For 14 crystals that contain oxygen, I calculated maximum atomic spin moments with LDA in Quantum ESPRESSO, and the table collects them. The crystal structures had been relaxed with PBEsol before these calculations. Mean atomic mass in the table comes from the formula, not from the calculations. Calculations like these do not show whether all of these crystals can actually be made, and some exist only on paper.

| crystal | max. spin moment of an atom (μB) | mean atomic mass (u) |
|---|---|---|
| Mg5CoO6 (P3m1) | 2.36 | 23.04 |
| MnCd3O4 (Pm-3m) | 4.15 | 57.02 |
| Sr2NiMoO6 (Fm-3m) | 1.55 | 42.59 |
| RbRe2O6 (Fd-3m) | 0.00 | 61.54 |
| VO2 (C2/m) | 0.77 | 27.65 |
| Sr3Mn2Br2O5 (I4/mmm) | 3.07 | 51.04 |
| Sr2RuSnO6 (Fm-3m) | 0.99 | 49.10 |
| BiFeO3 (R3c) | 3.35 | 62.56 |
| CoCO3 (R-3c) | 2.37 | 23.79 |
| La2ScRuO6 (Fm-3m) | 0.00 | 51.98 |
| MgNiO2 (R-3m) | 1.51 | 28.75 |
| Co3O4 (Fd-3m) | 2.00 | 34.40 |
| NiO (rock salt) | 0.00 | 37.35 |
| Ba2NiWO6 (Fm-3m) | 1.56 | 61.32 |

With mean atomic mass values of 61.54 u and 62.56 u, RbRe2O6 and BiFeO3 are nearly matched, whereas their maximum atomic spin moment comes out at 0.00 μB and 3.35 μB. There's no obvious connection between mean atomic mass and maximum atomic spin moment in these numbers.